Results for crystals of space group P-62m: minimum optical phonon frequency, elastic constant C44, lattice parameter c and Young's modulus

For 6 crystals of space group P-62m, the minimum optical phonon frequency, elastic constant C44, lattice parameter c and Young's modulus were calculated with PBEsol using Quantum ESPRESSO, and the results are collected in the table below.

```
crystal  min. optical phonon at Γ (cm⁻¹)  C44 (GPa)  c (Å)  Young's modulus (GPa)
CaLiP                             149.85      51.72  4.105                  102.6
TiNiSi                            138.55     138.22  3.644                  266.7
NaCaP                             129.60      34.63  4.277                   80.1
TiPdSi                            106.01     112.97  3.697                  228.0
Al2Ir                              95.61      68.48  2.967                  210.0
BaNaP                              67.68      28.05  4.636                   58.9
```

The highest Young's modulus here is that of TiNiSi, 266.7 GPa, and the lowest is found for BaNaP, 58.9 GPa. The order of the crystals by elastic constant C44 and by Young's modulus is identical throughout the table.